**Crystals that contain aluminium: calculated minimum optical phonon frequency and density**

Listed below are 12 crystals that contain aluminium with their minimum optical phonon frequency and density, all calculated with LDA using GPAW.

| crystal | min. optical phonon at Γ (cm⁻¹) | density (g/cm³) |
|---|---|---|
| AlB2 (P6/mmm) | 305.45 | 3.26 |
| Al4TeSeS2 (P3m1) | 24.30 | 3.33 |
| Al2GeSe (I-42d) | 80.15 | 3.69 |
| AlInP2 (P-4m2) | 98.85 | 3.81 |
| Al2Ni (antifluorite) | 283.81 | 4.31 |
| AlBAs2 (R3m) | 86.09 | 4.40 |
| AlIn2SbAs2 (Imm2) | 45.76 | 5.33 |
| Al2Rh (antifluorite) | 255.20 | 5.39 |
| Ca2TaAlO6 (P4/mmm) | −124.08 | 5.69 |
| LaAlO3 (cubic perovskite) | 162.16 | 6.75 |
| TaAlSn2O6 (P4/mmm) | −151.01 | 7.73 |
| Al2Ir (antifluorite) | 249.77 | 8.35 |

The table shows no clear relation between the density and the minimum optical phonon frequency. For the 3 crystals that contain oxygen, the mean minimum optical phonon frequency is −37.64 cm⁻¹, against 158.82 cm⁻¹ for the rest.

Of all entries, AlB2 has the highest minimum optical phonon frequency (305.45 cm⁻¹) and TaAlSn2O6 the lowest minimum optical phonon frequency (−151.01 cm⁻¹). The density is almost equal for AlIn2SbAs2 and Al2Rh, at 5.33 g/cm³ and 5.39 g/cm³. Their minimum optical phonon frequencies differ clearly, at 45.76 cm⁻¹ and 255.20 cm⁻¹. The phonon frequencies are tabulated with imaginary values written as negative numbers. A structure with an imaginary frequency is not stable in this form.